Table: mean nearest-neighbour distance, density and density of states near the Fermi level for crystals that contain tin

Runs with PBE+D3(BJ) in the unnamed plane-wave code give the mean nearest-neighbour distance, density and density of states near the Fermi level of 8 crystals that contain tin shown below.

| crystal | structure | mean nearest-neighbour distance (Å) | density (g/cm³) | DOS within 0.2 eV of the Fermi level (states/eV per atom) |
|---|---|---|---|---|
| CuSn3O4 | Pmm2 | 2.07 | 5.85 | 0.226 |
| Mg2HgSnO4 | R3m | 2.17 | 6.07 | 0.036 |
| SnSO | P4/nmm | 2.40 | 5.90 | 0.437 |
| NbSnSe2S2 | Cm | 2.54 | 5.15 | 0.478 |
| NbSnSeS3 | P3m1 | 2.56 | 5.15 | 0.521 |
| PtSnSe4 | C2/m | 2.56 | 7.61 | 0.126 |
| TiNbSnSe6 | Cm | 2.59 | 6.01 | 0.341 |
| PtSnSe4 | P3m1 | 2.62 | 7.55 | 0.178 |

Crystals with a higher density of states near the Fermi level tend to have a lower density. Exceptions exist, among them SnSO and CuSn3O4. The density of states near the Fermi level of SnSO is higher (0.437 states/eV per atom versus 0.226 states/eV per atom), while its density is higher (5.90 g/cm³ versus 5.85 g/cm³).

Of the crystals listed, 3 contain sulfur. Their mean density of states near the Fermi level is 0.479 states/eV per atom, that of the others 0.181 states/eV per atom. Of all entries, Mg2HgSnO4 shows the lowest density of states near the Fermi level, 0.036 states/eV per atom, and NbSnSeS3 the highest density of states near the Fermi level, 0.521 states/eV per atom.